This table gives the maximum shift of a host atom and outward shift of the neighbours for 9 iron vacancies in crystals that contain platinum. The values come from calculations with PET-OMat-S, done in UPET 0.3.1.

```
crystal	crystal structure	defect	max. shift of a host atom (Å)	mean outward shift of neighbours (Å)
FePt	R-3m	Fe vacancy, cell of 31 atoms	0.03	-0.001
FeNiPt2	P4/mmm	Fe vacancy, cell of 31 atoms	0.03	-0.008
ScTaFe3Pt3	P-4m2	Fe vacancy (next to 4 Fe, 4 Pt and 4 Ta), −1% biaxial strain in the (001) plane, cell of 31 atoms	0.04	-0.013
Fe6PdPt	P4/mmm	Fe vacancy (site 2 of 2), cell of 31 atoms	0.07	-0.041
Fe7Pt	Im-3m	Fe vacancy (next to 6 Fe and 2 Pt), cell of 31 atoms	0.10	-0.046
Fe12PdPt3	I4/mmm	Fe vacancy (next to 8 Fe and 4 Pt), cell of 31 atoms	0.08	-0.041
FeNi6Pt	P4/mmm	Fe vacancy, cell of 31 atoms	0.03	-0.021
FeNi4Pd2Pt	Pmm2	Fe vacancy, −0.5% biaxial strain in the (010) plane, cell of 31 atoms	0.10	-0.027
Fe6AuPt	P4/mmm	Fe vacancy (next to 8 Fe and 4 Pt), cell of 31 atoms	0.05	-0.038
```

In most cases, a larger outward shift of the neighbours goes with a smaller maximum shift of a host atom. The tendency fails for the Fe vacancy in FeNi4Pd2Pt and the Fe vacancy in Fe6PdPt. Of the two, the Fe vacancy in FeNi4Pd2Pt has the larger outward shift of the neighbours, with -0.027 Å against -0.041 Å. But the maximum shift of a host atom of the Fe vacancy in FeNi4Pd2Pt is larger: 0.10 Å against 0.07 Å. If only the 3 crystals that contain palladium are counted, the mean outward shift of the neighbours is -0.036 Å. The other crystals give a mean of -0.021 Å. The outward shift of the neighbours ranges from -0.046 Å for the Fe vacancy in Fe7Pt to -0.001 Å for the Fe vacancy in FePt.